The table below gives the elastic constant C44, volume per atom and elastic constant C12 of 11 crystals of space group R3m that contain phosphorus, calculated with PET-MAD-S 1.6 in UPET 0.3.1.

\begin{tabular}{lrrr}
\hline
crystal & C44 (GPa) & volume per atom (Å³) & C12 (GPa) \\
\hline
B4P3N & 154.62 & 10.3 & 143 \\
VWPC & 116.11 & 12.0 & 178 \\
AlB4As2P3 & 86.42 & 14.0 & 43 \\
Ga4Sb2PN & 27.21 & 22.1 & 89 \\
Al8SbAs3P4 & 35.71 & 22.5 & 42 \\
Al5SbAs3P & 34.22 & 23.6 & 40 \\
InSiP & 31.68 & 23.7 & 49 \\
Ga2In2SbP3 & 29.45 & 24.9 & 39 \\
GaTlAsP & 25.94 & 25.2 & 36 \\
GaIn4As3P2 & 25.34 & 26.2 & 41 \\
In5AsP4 & 24.88 & 26.2 & 44 \\
\hline
\end{tabular}

There is a general tendency for the elastic constant C44 to be lower where the volume per atom is larger. For Al5SbAs3P and Ga4Sb2PN the tendency is reversed. The volume per atom is 23.6 Å³ for Al5SbAs3P and 22.1 Å³ for Ga4Sb2PN, while the elastic constant C44 is 34.22 GPa and 27.21 GPa, so that the elastic constant C44 of Al5SbAs3P is higher despite its larger volume per atom. The mean volume per atom is 25.2 Å³ for the 4 crystals that contain indium, against 18.5 Å³ for the rest.

The calculations do not establish that all of these crystals can be made. Some of them have so far been described only on paper.